The distance to the site's neighbours, change in volume per atom and maximum gap near the Fermi level of point defects in crystals that contain zinc

Calculations with r2SCAN in the unnamed plane-wave code give the distance to the site's neighbours, change in volume per atom and maximum gap near the Fermi level for each of the 14 point defects in crystals that contain zinc in the table.

```json
[
  {"crystal": "ZnSiO3", "crystal structure": "Imm2", "defect": "5.56% N", "mean distance to neighbours (Å)": 1.8072, "change in volume (%)": 0.71, "max. gap near the Fermi level (eV)": 1.7},
  {"crystal": "MgZnSe2", "crystal structure": "P3m1", "defect": "25% Ga", "mean distance to neighbours (Å)": 2.5759, "change in volume (%)": 0.68, "max. gap near the Fermi level (eV)": 1.6},
  {"crystal": "ZnSnP2", "crystal structure": "I-42d", "defect": "10% In", "mean distance to neighbours (Å)": 2.5481, "change in volume (%)": 2.16, "max. gap near the Fermi level (eV)": 1.1},
  {"crystal": "ZnGa2O4", "crystal structure": "spinel", "defect": "Pb-doped, cell of 28 atoms", "mean distance to neighbours (Å)": 2.2584, "change in volume (%)": 5.18, "max. gap near the Fermi level (eV)": 1.8},
  {"crystal": "ZnAg2SnS4", "crystal structure": "I-42m", "defect": "Br-doped, cell of 32 atoms", "mean distance to neighbours (Å)": 2.8125, "change in volume (%)": 1.86, "max. gap near the Fermi level (eV)": 0.2},
  {"crystal": "ZnCdSeS", "crystal structure": "Pmm2", "defect": "P-doped, cell of 32 atoms", "mean distance to neighbours (Å)": 2.4046, "change in volume (%)": -0.01, "max. gap near the Fermi level (eV)": 1.5},
  {"crystal": "ZnInAsTe", "crystal structure": "R3m", "defect": "Cl-doped, cell of 28 atoms", "mean distance to neighbours (Å)": 2.7667, "change in volume (%)": 0.50, "max. gap near the Fermi level (eV)": 0.6},
  {"crystal": "ZnS", "crystal structure": "P6_3mc", "defect": "Cr-doped, cell of 36 atoms", "mean distance to neighbours (Å)": 2.3838, "change in volume (%)": 0.48, "max. gap near the Fermi level (eV)": 1.2},
  {"crystal": "Cu2ZnSnSe4", "crystal structure": "I-4", "defect": "Hf-doped, cell of 32 atoms", "mean distance to neighbours (Å)": 2.5355, "change in volume (%)": -0.17, "max. gap near the Fermi level (eV)": 0.4},
  {"crystal": "KZn2BBr2O3", "crystal structure": "R32", "defect": "Sb-doped, cell of 63 atoms", "mean distance to neighbours (Å)": 2.2277, "change in volume (%)": 1.69, "max. gap near the Fermi level (eV)": 2.6},
  {"crystal": "ZnHg2Te3", "crystal structure": "C2", "defect": "Ag-doped, cell of 24 atoms", "mean distance to neighbours (Å)": 2.7212, "change in volume (%)": -3.10, "max. gap near the Fermi level (eV)": 0.6},
  {"crystal": "ZnO", "crystal structure": "zinc blende", "defect": "Sn-doped, cell of 32 atoms", "mean distance to neighbours (Å)": 2.1682, "change in volume (%)": 3.03, "max. gap near the Fermi level (eV)": 1.2},
  {"crystal": "ZnTe", "crystal structure": "zinc blende", "defect": "12.5% Ga", "mean distance to neighbours (Å)": 2.7558, "change in volume (%)": 2.55, "max. gap near the Fermi level (eV)": 0.8},
  {"crystal": "Zn3Hg2Se5", "crystal structure": "R3m", "defect": "Cd-doped, cell of 30 atoms", "mean distance to neighbours (Å)": 2.6512, "change in volume (%)": 1.58, "max. gap near the Fermi level (eV)": 0.2}
]
```

The maximum gap near the Fermi level does not rise or fall with the change in volume per atom in any consistent manner here. With 5.18 %, the change in volume per atom of Pb-doped ZnGa2O4 is the largest in the table. The change in volume per atom of Ag-doped ZnHg2Te3, −3.10 %, is the smallest.